Here are 14 point defects in crystals that contain antimony. The columns show distance to the site's neighbours and change in volume per atom. These are calculated values. The method is PBE, and the program is Quantum ESPRESSO 7.5.

| crystal | crystal structure | defect | mean distance to neighbours (Å) | change in volume (%) |
|---|---|---|---|---|
| La2Sb2TeS | P4/nmm | Br-doped, cell of 24 atoms | 3.1252 | 1.35 |
| Y2Pt2BiSb | R3m | Te-doped, cell of 24 atoms | 2.9397 | 0.85 |
| Bi7Sb | R3m | 7.14% Ge | 2.8855 | −3.29 |
| In7Sb5As2 | R3m | 14.3% Pb | 2.8712 | 2.90 |
| CsK3Hg4Sb4 | P2/m | 12.5% In | 2.8451 | 0.60 |
| InSb | wurtzite | Ge-doped, cell of 36 atoms | 2.7669 | −0.51 |
| GaIn4Sb3As2 | R3m | Hg-doped, cell of 30 atoms | 2.7456 | −0.50 |
| ZnSiSb2 | P3m1 | 25% Ga | 2.7071 | 0.28 |
| NbFeSb | half-Heusler | 12.5% Zr | 2.6466 | 1.08 |
| In2SbP | P3m1 | Ge-doped, cell of 36 atoms | 2.6374 | −1.35 |
| In4SbAs3 | Amm2 | 16.7% Si | 2.6180 | −0.78 |
| GaInSbP | P3m1 | 25% Sn | 2.5964 | 3.69 |
| Al2Ga2InSb5 | R3m | 20% Ge | 2.5713 | −4.00 |
| AlGaSbP | I2_12_12_1 | 25% Ge | 2.4830 | 1.59 |

GaInSbP with 25% Sn has the largest change in volume per atom in the table, at 3.69 %. Al2Ga2InSb5 with 20% Ge has the smallest, at −4.00 %. The change in volume per atom and the distance to the site's neighbours show no clear relation in this table.